Computed formation energy and density of states near the Fermi level across crystals of space group Pmma

Calculations with r2SCAN in GPAW provided the formation energy and density of states near the Fermi level of 6 crystals of space group Pmma, which are summarized in the table below. Only the mean atomic mass is not a calculated quantity here. It is fixed by the formula.

```
crystal  mean atomic mass (u)  formation energy (eV/atom)  DOS within 0.2 eV of the Fermi level (states/eV per atom)
TiPt                      121                     -0.9808                                                        0.9
NbWCN                      76                     -0.5250                                                        0.2
Pt2SiGe                   123                     -0.4714                                                        0.2
IrMo                      144                     -0.3384                                                        0.7
IrW                       188                     -0.2903                                                        0.6
PtW                       189                     -0.2217                                                        0.6
```

Among these crystals, PtW has the highest formation energy (-0.2217 eV/atom), while TiPt has the lowest (-0.9808 eV/atom). When the crystals are compared pairwise, the one with the higher mean atomic mass mostly has the higher formation energy too. Not every pair follows the rule. For TiPt the mean atomic mass is 121 u and for NbWCN it is 76 u, yet the formation energy of TiPt (-0.9808 eV/atom) is lower than that of NbWCN (-0.5250 eV/atom). TiPt and Pt2SiGe have nearly the same mean atomic mass (121 u and 123 u), but their formation energy differs clearly: -0.9808 eV/atom against -0.4714 eV/atom.